Using VASP at the rev-vdW-DF2 level, we obtain the density and volume per atom of 14 crystals that contain indium, listed in the table. We take the mean atomic mass directly from the formula, not from the calculations.

| crystal | mean atomic mass (u) | density (g/cm³) | volume per atom (Å³) |
|---|---|---|---|
| InB2N3 (R-3c) | 29.7 | 4.5 | 11.08 |
| InB2N3 (P6_3/mcm) | 29.7 | 4.1 | 12.19 |
| InB3N4 (C2/m) | 25.4 | 4.0 | 10.59 |
| InTlH2O2 (Amm2) | 58.9 | 6.3 | 15.61 |
| InB7P8 (Pmm2) | 27.4 | 2.6 | 17.40 |
| InCl (I4/mmm) | 75.1 | 3.7 | 33.33 |
| InAuBrCl (Amm2) | 106.8 | 7.1 | 24.99 |
| In4Te2SeS (Cm) | 103.2 | 5.3 | 32.17 |
| Ga3InSe4 (P3m1) | 80.0 | 5.1 | 26.04 |
| InTe (R3m) | 121.2 | 5.6 | 36.10 |
| GaInTeSe2 (Cm) | 94.0 | 6.0 | 26.08 |
| In2Au (antifluorite) | 142.2 | 9.7 | 24.33 |
| NbInF8 (Amm2) | 36.0 | 4.7 | 12.74 |
| In4Se3 (R-3m) | 99.5 | 6.2 | 26.60 |

The volume per atom and the mean atomic mass tend to move together: where the volume per atom is larger, the mean atomic mass is usually higher too. InCl departs from this tendency. Its volume per atom is larger than that of In2Au (33.33 Å³ against 24.33 Å³), but its mean atomic mass is lower (75.1 u against 142.2 u). The mean volume per atom is 11.29 Å³ among the 3 crystals that contain nitrogen and 25.04 Å³ among the others.